Crystals that contain cobalt, calculated net spin moment per atom, degree of spin polarisation near the Fermi level and density of states near the Fermi level

For 12 crystals that contain cobalt, the table gives the net spin moment per atom, degree of spin polarisation near the Fermi level and density of states near the Fermi level, as calculated with PBE in GPAW. The crystal structures were relaxed beforehand with PBEsol.

```
crystal     structure  net moment per atom (μB)  degree of spin polarisation (%)  DOS within 0.2 eV of the Fermi level (states/eV per atom)
MnFe3Co2        P-3m1                      2.04                               28                                                       0.95
FeCoPdRh         Pmmm                      1.39                               25                                                       1.04
MnFeCo3Ni3       P4mm                      1.32                                1                                                       1.18
Co3Ag            Pmmm                      1.25                               72                                                       1.09
CoRh          WC type                      1.16                                5                                                       1.20
Co2Cu       CdI2 type                      1.05                               54                                                       0.71
Co2Cu           P-3m1                      1.04                               54                                                       0.72
CoRh               Pm                      0.99                               13                                                       1.39
NbCo        CsCl type                      0.85                               21                                                       0.77
CoCu2          I4/mmm                      0.52                               60                                                       0.79
CoNiRu           I4mm                      0.42                                4                                                       1.41
CoNiO2           R-3m                      0.25                              100                                                       0.58
```

The degree of spin polarisation near the Fermi level tends to be lower where the density of states near the Fermi level is higher. Co3Ag and NbCo go against this. Co3Ag has the higher density of states near the Fermi level (1.09 states/eV per atom against 0.77 states/eV per atom), yet its degree of spin polarisation near the Fermi level is higher: 72 % against 21 %. Mean density of states near the Fermi level: 0.74 states/eV per atom for the 3 crystals that contain copper, 1.07 states/eV per atom for the rest.